For 11 bismuth-doped crystals, the change in volume per atom, distance to the site's neighbours and substitution energy were calculated with PBEsol using the unnamed plane-wave code, and the results are given below.

\begin{tabular}{lrrrrr}
\hline
crystal & crystal structure & defect & change in volume (\%) & mean distance to neighbours (Å) & substitution energy (eV) \\
\hline
Cd2SiGeO6 & R3 & Bi-doped, cell of 40 atoms & 4.97 & 2.196 & 6.31 \\
AgCSN & Pnnm & Bi-doped, cell of 32 atoms & 3.85 & 2.218 & 1.95 \\
TiV3O8 & C2/m & Bi-doped, cell of 36 atoms & 5.41 & 2.248 & 4.67 \\
TaC & rock salt & Bi-doped, cell of 54 atoms & 1.60 & 2.321 & 7.36 \\
Cu4SeO & P-43m & Bi-doped, cell of 24 atoms & -0.14 & 2.552 & 1.81 \\
ZnS & P6\_3mc & Bi-doped, cell of 32 atoms & 2.99 & 2.584 & 3.66 \\
Si5Ge & P-3m1 & Bi-doped, cell of 48 atoms & 1.31 & 2.620 & 1.58 \\
ZrHfTi2S8 & Pm & Bi-doped, cell of 24 atoms & 4.69 & 2.744 & 3.93 \\
Se & P3\_121 & Bi-doped, −2.25\% biaxial strain in the (0001) plane, cell of 27 atoms & 0.62 & 2.745 & -0.01 \\
MgGeP2 & I-42d & Bi-doped, cell of 40 atoms & 1.16 & 2.753 & 2.83 \\
SiGeSn2 & P3m1 & Bi-doped, cell of 32 atoms & 1.10 & 2.760 & 0.76 \\
\hline
\end{tabular}

Of all entries, Bi-doped TiV3O8 has the largest change in volume per atom, at 5.41 %, and Bi-doped Cu4SeO the smallest, at -0.14 %. The substitution energy and the change in volume per atom largely increase together: the larger the change in volume per atom, the higher the substitution energy in most cases.

An exception to this tendency is Bi-doped ZrHfTi2S8: its change in volume per atom is larger than that of Bi-doped TaC (4.69 % against 1.60 %), yet its substitution energy is lower (3.93 eV against 7.36 eV). An additional exception is observed when Bi-doped SiGeSn2 is compared with Bi-doped Cu4SeO. The change in volume per atom of Bi-doped SiGeSn2 is larger (1.10 % against -0.14 %), whereas its substitution energy (0.76 eV) is lower than that of Bi-doped Cu4SeO (1.81 eV). The average change in volume per atom differs between the 3 crystals that contain sulfur (3.84 %) and the rest of the table (2.00 %). All defects are treated as neutral. Their energies refer to atoms exchanged with the pure elements.